### Computed maximum shift of a host atom and density of states near the Fermi level for point defects in crystals that contain tin

The maximum shift of a host atom and density of states near the Fermi level of 11 point defects in crystals that contain tin were computed with PBE in the unnamed code. The table collects the results.

| crystal | crystal structure | defect | max. shift of a host atom (Å) | DOS within 0.4 eV of the Fermi level (states/eV per atom) |
|---|---|---|---|---|
| Si3Sn | C2 | Sn interstitial, cell of 33 atoms | 3.036 | 0.255 |
| Ag5SnPbO6 | P312 | Pb interstitial, cell of 27 atoms | 1.639 | 0.134 |
| CuAgAu3Sn3 | Pm | Au vacancy (site 3 of 3), cell of 31 atoms | 0.741 | 0.441 |
| SnP3 | R-3m | P interstitial, cell of 33 atoms | 0.688 | 0.256 |
| GeSn | Fmmm | C interstitial, +3% biaxial strain in the (001) plane, cell of 37 atoms | 0.669 | 0.434 |
| Cd2SnSe3 | P-3m1 | Se-on-Sn antisite, cell of 24 atoms | 0.416 | 0.121 |
| CaLaSn | P6_3/mmc | Ca vacancy, cell of 35 atoms | 0.387 | 0.695 |
| Si2GeSn | R3m | Ge-on-Sn antisite, cell of 52 atoms | 0.142 | 0.093 |
| Cu8Ag3AuSn4 | Cm | Ag-on-Cu antisite (site 6 of 6), cell of 32 atoms | 0.122 | 0.301 |
| InAg6Sn | Pmm2 | In-on-Ag antisite (site 1 of 4), cell of 32 atoms | 0.041 | 0.334 |
| Sn4As3P | Pm-3m | As vacancy, cell of 31 atoms | 0.013 | 0.425 |

The density of states near the Fermi level and the maximum shift of a host atom show no clear relation in this table. The Sn interstitial in Si3Sn and the P interstitial in SnP3 are close in density of states near the Fermi level (0.255 states/eV per atom, 0.256 states/eV per atom) but not in maximum shift of a host atom (3.036 Å, 0.688 Å).